## Crystals that contain cobalt: density and c-axis phonon-limited resistivity at 300 K

Using the unnamed code, the density and c-axis phonon-limited resistivity at 300 K were calculated at the r2SCAN level for 9 crystals that contain cobalt, and the values are summarised in the following table.

```
crystal,structure,density (g/cm³),c-axis phonon-limited resistivity at 300 K (μΩ cm)
LaCo2Ge2,I4/mmm,7.9,11.8
Al5Co,I4/mcm,3.5,50.3
TiAl2Co,P4/mmm,4.9,15.8
ZrCo2Si2,I4/mmm,6.6,7.5
CoAuSn2,P-3m1,10.6,33.5
NbGaCo2,P4/mmm,9.2,14.7
CoAuSn4,P4/mmm,9.1,18.0
AlGa2Co2,P-3m1,7.1,19.6
TaCo6Mo,P-6m2,11.5,12.8
```

The data show no consistent trend linking the density to the c-axis phonon-limited resistivity at 300 K. The highest c-axis phonon-limited resistivity at 300 K in the table is that of Al5Co (50.3 μΩ cm), and the lowest is that of ZrCo2Si2 (7.5 μΩ cm).